### A table of band gaps for crystals of three elements

Below you will find 14 crystals of three elements. Their band gaps were calculated with r2SCANh, and VASP was the program used. For the geometry, the structures were taken as relaxed earlier with PBEsol. Keep in mind that the mean atomic mass needs no calculation of this kind, since the formula already fixes it.

| crystal | band gap (eV) | mean atomic mass (u) |
|---|---|---|
| TiSiO4 (F-43m) | 5.495 | 23 |
| TiSiO4 (I4_1md) | 2.969 | 23 |
| LiCoO2 (R-3m) | 3.313 | 24 |
| ScGaO3 (R3c) | 5.504 | 33 |
| ZrTiO4 (P2/c) | 4.113 | 34 |
| Ge2N2O (Cmc2_1) | 4.213 | 38 |
| GeSnO4 (Cmmm) | 2.584 | 43 |
| GaB2As3 (Imm2) | 1.202 | 53 |
| PbTiO3 (P4mm) | 2.780 | 61 |
| GaInP2 (P-4m2) | 1.955 | 62 |
| La2WO6 (I-42m) | 5.176 | 62 |
| Al2SbAs (P3m1) | 1.471 | 63 |
| ZnGeAs2 (I-42d) | 1.079 | 72 |
| TiPtSn (half-Heusler) | 1.525 | 121 |

Looking down the column, ScGaO3 has the largest band gap in the table (5.504 eV), while ZnGeAs2 has the smallest (1.079 eV). Next, compare mean atomic mass and band gap. In this table, a higher mean atomic mass usually goes along with a smaller band gap. Exceptions do occur, such as La2WO6 compared with TiSiO4 (I4_1md). With 62 u against 23 u, La2WO6 has the higher mean atomic mass, but its band gap (5.176 eV) is larger than that of TiSiO4 (I4_1md) (2.969 eV). Compare PbTiO3 and La2WO6: their mean atomic mass is nearly the same (61 u and 62 u), but their band gap differs clearly (2.780 eV and 5.176 eV). The 9 crystals that contain oxygen have a mean band gap of 4.016 eV. For the others, the mean is 1.446 eV.